### Crystals of space group Imm2: calculated Debye temperature and longitudinal speed of sound

For 17 crystals of space group Imm2, the Debye temperature and longitudinal speed of sound given below were obtained from SevenNet-l3i5 calculations performed in SevenNet 0.13.0.

```
crystal      elastic Debye temperature (K)  longitudinal speed of sound (km/s)
MgZn2Cd2Te5                          175.6                                 3.4
Zn4HgTeSe4                           202.1                                 3.6
In3As2P                              239.7                                 4.1
CoNiIrSi6                            268.5                                 5.4
AlIn2P2N                             313.3                                 5.2
SiGe                                 377.6                                 5.8
Co3Ni                                412.7                                 5.2
ZrHfNb2VN5                           439.1                                 6.4
TaNbP2                               443.4                                 6.2
ZrHfCrN3                             486.4                                 6.2
ZrHfVN3                              506.4                                 6.5
Hf2Ti2VN5                            528.4                                 6.7
ZrHfTiN3                             560.9                                 6.9
HfSiGeSnO8                           612.9                                 7.4
TiNbVN3                              617.9                                 8.3
TiTaVC3                              679.5                                 7.8
AlB2N3                              1187.0                                12.0
```

The lowest longitudinal speed of sound in the table is that of MgZn2Cd2Te5 (3.4 km/s), and the highest longitudinal speed of sound is that of AlB2N3 (12.0 km/s). In most cases, the Debye temperature is higher where the longitudinal speed of sound is higher. CoNiIrSi6 and Co3Ni depart from this tendency. CoNiIrSi6 has the higher longitudinal speed of sound (5.4 km/s against 5.2 km/s), yet its Debye temperature (268.5 K) is lower than that of Co3Ni (412.7 K).